**Calculated maximum gap near the Fermi level and substitution energy for point defects in crystals that contain gallium**

Here, 12 point defects in crystals that contain gallium are listed with their maximum gap near the Fermi level and substitution energy. Each value was computed with PBEsol in VASP 6.6.1.

| crystal | crystal structure | defect | max. gap near the Fermi level (eV) | substitution energy (eV) |
|---|---|---|---|---|
| GaAlP2 | P-4m2 | N-doped, cell of 32 atoms | 1.13 | 0.0 |
| GaSe | – | Pb-doped, sheet, cell of 36 atoms | 1.05 | 1.6 |
| AlGaIn4P6 | Cm | Mg-doped, cell of 48 atoms | 1.05 | 0.2 |
| Zn2GaCuS4 | I-42m | Al-doped, cell of 32 atoms | 1.38 | -0.9 |
| Ga2InN3 | Cm | Pb-doped, cell of 24 atoms | 0.21 | 2.3 |
| YGa2InN4 | I-4 | Ca-doped, cell of 32 atoms | 1.10 | 2.7 |
| GaInO3 | R32 | Zn-doped, cell of 40 atoms | 1.61 | 2.2 |
| AlGaInP3 | P3m1 | Hg-doped, cell of 24 atoms | 0.93 | 2.1 |
| GaP | wurtzite | Cd-doped, −0.75% biaxial strain in the (0001) plane, cell of 36 atoms | 1.20 | 1.5 |
| GaAl3N4 | P3m1 | Ge-doped, cell of 32 atoms | 3.05 | 2.7 |
| Al4GaP5 | R3m | Si-doped, cell of 30 atoms | 0.96 | 2.4 |
| Ga4AsP3 | P-43m | Sb-doped, cell of 32 atoms | 0.94 | 0.8 |

Knowing the substitution energy of a crystal in this table does not help much to guess its maximum gap near the Fermi level. A mean substitution energy of 2.6 eV is found for the 3 crystals that contain nitrogen. The remaining crystals give a mean of 1.1 eV. We consider only neutral defects. Each energy assumes that atoms are exchanged with the pure elements.